# Table of density and volume per atom for crystals of space group Cmcm

I calculated the density and volume per atom of 8 crystals of space group Cmcm with PBEsol, using the unnamed plane-wave code, and put the results in the table below. The average atomic mass is fixed by the formula, so it doesn't depend on the calculations.

```
crystal,density (g/cm³),mean atomic mass (u),volume per atom (Å³)
ScAl,3.04,36.0,19.65
ZrSi2,5.00,49.1,16.31
Pt3Ge2,15.18,146.1,15.98
HfSi2,8.19,78.2,15.87
TiSi2,4.14,34.7,13.91
Cu2Au,13.47,108.0,13.31
Ta3N5,10.04,76.6,12.67
NaOH,2.13,13.3,10.41
```

As far as I can tell, the volume per atom doesn't follow the mean atomic mass here, in either direction.